The minimum optical phonon frequency and elastic constant C44 of crystals that contain silver

I ran PET-MAD-S 1.6 calculations in UPET for 11 crystals that contain silver, and the table collects the resulting minimum optical phonon frequency and elastic constant C44.

```json
[
  {"crystal": "AgAu2Pt", "structure": "F-43m", "min. optical phonon at Γ (cm⁻¹)": 83, "C44 (GPa)": 64.0},
  {"crystal": "CuAgPdGe", "structure": "F-43m", "min. optical phonon at Γ (cm⁻¹)": 109, "C44 (GPa)": 52.8},
  {"crystal": "InAg7", "structure": "Fm-3m", "min. optical phonon at Γ (cm⁻¹)": 65, "C44 (GPa)": 39.3},
  {"crystal": "Ag3Au2", "structure": "R-3m", "min. optical phonon at Γ (cm⁻¹)": 32, "C44 (GPa)": 24.1},
  {"crystal": "AlGaAg2Te4", "structure": "I-4", "min. optical phonon at Γ (cm⁻¹)": 35, "C44 (GPa)": 22.8},
  {"crystal": "Tl2CuAgTe4", "structure": "I-4", "min. optical phonon at Γ (cm⁻¹)": 38, "C44 (GPa)": 21.0},
  {"crystal": "Li4AgI5", "structure": "I4/mmm", "min. optical phonon at Γ (cm⁻¹)": 30, "C44 (GPa)": 15.9},
  {"crystal": "ScAg3Bi2Se6", "structure": "P-3m1", "min. optical phonon at Γ (cm⁻¹)": 16, "C44 (GPa)": 15.7},
  {"crystal": "Ag2AuSb", "structure": "P-3m1", "min. optical phonon at Γ (cm⁻¹)": 17, "C44 (GPa)": 8.1},
  {"crystal": "NaAgF2", "structure": "R-3m", "min. optical phonon at Γ (cm⁻¹)": 82, "C44 (GPa)": 5.0},
  {"crystal": "Li2VAgO4", "structure": "P-6m2", "min. optical phonon at Γ (cm⁻¹)": -139, "C44 (GPa)": 4.0}
]
```

Crystals with a higher minimum optical phonon frequency mostly turn out to have a higher elastic constant C44 as well. The rule does not hold for NaAgF2 compared with Ag3Au2. Its minimum optical phonon frequency is higher (82 cm⁻¹ versus 32 cm⁻¹), but its elastic constant C44 is lower (5.0 GPa versus 24.1 GPa). Nearly equal minimum optical phonon frequencies need not mean similar elastic constants C44. AgAu2Pt has 83 cm⁻¹ and 64.0 GPa, NaAgF2 has 82 cm⁻¹ and 5.0 GPa. If I sort the table by elastic constant C44, AgAu2Pt comes out on top at 64.0 GPa and Li2VAgO4 at the bottom at 4.0 GPa. In the phonon table, a negative frequency marks an imaginary one, and it tells me that the structure is not stable in this form.